Results for crystals that contain fluorine: volume per atom, shear modulus and minimum optical phonon frequency

SevenNet 0.13.0 was used to calculate volume per atom, shear modulus and minimum optical phonon frequency at the SevenNet-0 level for 9 crystals that contain fluorine, and the table reports the values obtained. The mean atomic mass is not a calculated result. It follows directly from the chemical formula.

| crystal | mean atomic mass (u) | volume per atom (Å³) | shear modulus (GPa) | min. optical phonon at Γ (cm⁻¹) |
|---|---|---|---|---|
| PrYO2F2 (R3m) | 50 | 14.6 | 54 | 109.59 |
| KYF4 (R-3m) | 34 | 16.5 | 26 | 85.14 |
| LiCdF3 (cubic perovskite) | 35 | 17.2 | 14 | -209.87 |
| SrPbF4 (R-3m) | 62 | 17.3 | 27 | 65.30 |
| KSbF6 (Fm-3m) | 34 | 23.7 | 1 | -74.95 |
| BaCuF3 (cubic perovskite) | 52 | 15.4 | 14 | -36.17 |
| MgSc2N2F2 (F-43m) | 26 | 13.7 | 30 | 73.80 |
| Na2PrTe2F (Cmmm) | 77 | 32.0 | 15 | -55.08 |
| NaBiF4 (R-3m) | 51 | 15.6 | 23 | 66.21 |

The largest value of minimum optical phonon frequency is found for PrYO2F2, the smallest for LiCdF3. The two values are 109.59 cm⁻¹ and -209.87 cm⁻¹. The data show a tendency for a higher minimum optical phonon frequency to go with a higher shear modulus. KYF4 and SrPbF4 deviate from this tendency. KYF4 has the higher minimum optical phonon frequency of the two (85.14 cm⁻¹ against 65.30 cm⁻¹), yet its shear modulus is lower than that of SrPbF4 (26 GPa against 27 GPa). Negative entries in the phonon table denote imaginary frequencies. Their presence indicates that the structure is not stable in this form.